The table covers 11 crystals that contain gallium. Their formation energy and volume per atom were not measured but calculated, using PBEsol as implemented in VASP.

```json
[
  {"crystal": "MnGa2SiO6", "structure": "P-6m2", "formation energy (eV/atom)": -1.83, "volume per atom (Å³)": 10.466},
  {"crystal": "Sc7GaN8", "structure": "Pmm2", "formation energy (eV/atom)": -1.56, "volume per atom (Å³)": 13.880},
  {"crystal": "Ga7BN8", "structure": "Pm", "formation energy (eV/atom)": -0.64, "volume per atom (Å³)": 10.533},
  {"crystal": "ScGaIn2N4", "structure": "I-4", "formation energy (eV/atom)": -0.57, "volume per atom (Å³)": 14.053},
  {"crystal": "ScGaAsP", "structure": "P3m1", "formation energy (eV/atom)": -0.56, "volume per atom (Å³)": 24.245},
  {"crystal": "La2Ga11In", "structure": "Cm", "formation energy (eV/atom)": -0.39, "volume per atom (Å³)": 20.117},
  {"crystal": "Ga4InBN6", "structure": "P3m1", "formation energy (eV/atom)": -0.38, "volume per atom (Å³)": 11.113},
  {"crystal": "Ga4Sb3As", "structure": "R3m", "formation energy (eV/atom)": -0.15, "volume per atom (Å³)": 27.128},
  {"crystal": "GaInSb2", "structure": "F-43m", "formation energy (eV/atom)": -0.07, "volume per atom (Å³)": 31.602},
  {"crystal": "Zn2GaNiSb2", "structure": "P-4m2", "formation energy (eV/atom)": -0.03, "volume per atom (Å³)": 19.412},
  {"crystal": "Ga2InBi2P", "structure": "I-4m2", "formation energy (eV/atom)": 0.03, "volume per atom (Å³)": 29.239}
]
```

Of all entries, Ga2InBi2P had the highest formation energy, at 0.03 eV/atom, and MnGa2SiO6 the lowest, at -1.83 eV/atom. Where the volume per atom was larger, the formation energy was mostly higher too. ScGaIn2N4 and Ga4InBN6 did not fit this. The volume per atom of ScGaIn2N4 was larger (14.053 Å³ against 11.113 Å³), but its formation energy, -0.57 eV/atom, was lower than the -0.38 eV/atom of Ga4InBN6. Sc7GaN8 and ScGaIn2N4 had nearly the same volume per atom (13.880 Å³ and 14.053 Å³) but clearly different formation energies (-1.56 eV/atom and -0.57 eV/atom). The mean formation energy was -0.08 eV/atom for the 3 crystals that contain antimony and -0.74 eV/atom for the rest.

Some of the crystals listed here exist only on paper. The calculations did not establish whether each of them can be made.